# Data set: change in volume per atom, distance to the site's neighbours and substitution energy of point defects in crystals that contain aluminium

The table below gives calculated change in volume per atom, distance to the site's neighbours and substitution energy for 12 point defects in crystals that contain aluminium, obtained with SevenNet-l3i5+D3(BJ) as implemented in SevenNet.

| crystal | crystal structure | defect | change in volume (%) | mean distance to neighbours (Å) | substitution energy (eV) |
|---|---|---|---|---|---|
| AlInO3 | P6_3/mmc | Si-doped, cell of 30 atoms | -0.6 | 1.77 | 2.04 |
| Sc3AlInN5 | R3m | Co-doped, cell of 40 atoms | -0.4 | 2.15 | 3.83 |
| ScAlO3 | R32 | In-doped, cell of 40 atoms | 2.6 | 2.17 | 3.75 |
| Al2In5P7 | R3m | Ga-doped, cell of 42 atoms | 0.0 | 2.44 | 0.39 |
| Al2GaF9 | Cmmm | O-doped, cell of 24 atoms | 0.9 | 1.82 | 3.75 |
| Al2Ru | Fddd | Pb-doped, cell of 48 atoms | 1.6 | 2.73 | 2.95 |
| BaAl2Si2O8 | P-3 | Ga-doped, cell of 39 atoms | 1.6 | 1.83 | 5.26 |
| AlAs | zinc blende | Mg-doped, cell of 32 atoms | 0.9 | 2.56 | -0.17 |
| TaAlFe2 | Heusler | Co-doped, cell of 32 atoms | 0.0 | 2.54 | -0.03 |
| Sc3Al2N5 | R-3m | C-doped, cell of 40 atoms | 0.7 | 2.14 | 3.47 |
| YScAlN3 | Cm | Ti-doped, cell of 24 atoms | -1.1 | 2.20 | 0.66 |
| AlInBi2 | P-4m2 | Ga-doped, cell of 32 atoms | -0.1 | 2.75 | -0.16 |

The values of substitution energy span from -0.17 eV (Mg-doped AlAs) up to 5.26 eV (Ga-doped BaAl2Si2O8). Sorting the table by substitution energy shows that the distance to the site's neighbours is mostly smaller where the substitution energy is higher, though not in every case. Co-doped Sc3AlInN5 and Si-doped AlInO3 go against this tendency. The substitution energy of Co-doped Sc3AlInN5 is higher (3.83 eV compared with 2.04 eV), but its distance to the site's neighbours, at 2.15 Å, is larger than the 1.77 Å of Si-doped AlInO3. Of the crystals in the table, 3 contain oxygen. Their mean substitution energy is 3.68 eV, whereas the others average 1.63 eV.